### Exercise on crystals that contain phosphorus: volume per atom and shear modulus

The table below lists the volume per atom and shear modulus of 14 crystals that contain phosphorus, all calculated with PET-OMAD-S in UPET.

| crystal | structure | volume per atom (Å³) | shear modulus (GPa) |
|---|---|---|---|
| Ga4Cu2AsPSe4 | C222 | 21.4 | 31.1 |
| ZnSiAsP | P3m1 | 20.3 | 39.3 |
| Al6AsP5 | P3m1 | 20.8 | 41.7 |
| LaScP2 | P4/mmm | 23.0 | 33.5 |
| Al4GaAs2P3 | R3m | 21.4 | 40.1 |
| Ge3P4 | Fd-3m | 19.0 | 21.5 |
| Y3ZnTlP4 | P-43m | 29.0 | 8.6 |
| TaNbWP3 | Cm | 15.0 | 114.0 |
| In6Sb3As2P | P31m | 30.8 | 20.2 |
| GaP | rock salt | 16.5 | 30.8 |
| AlGaIn6P8 | Pm | 24.1 | 32.6 |
| Al4PN3 | Pm-3m | 10.4 | 137.6 |
| V4AsPC2 | P-6m2 | 11.2 | 132.9 |
| In4B2AsP5 | Cm | 20.3 | 41.7 |

The shear modulus ranges from 8.6 GPa for Y3ZnTlP4 to 137.6 GPa for Al4PN3. In most cases, the crystal with the higher shear modulus has the smaller volume per atom. The tendency does not hold for Al4GaAs2P3 and GaP. The shear modulus of Al4GaAs2P3 is higher, 40.1 GPa against 30.8 GPa, but its volume per atom, 21.4 Å³, is larger than that of GaP, 16.5 Å³.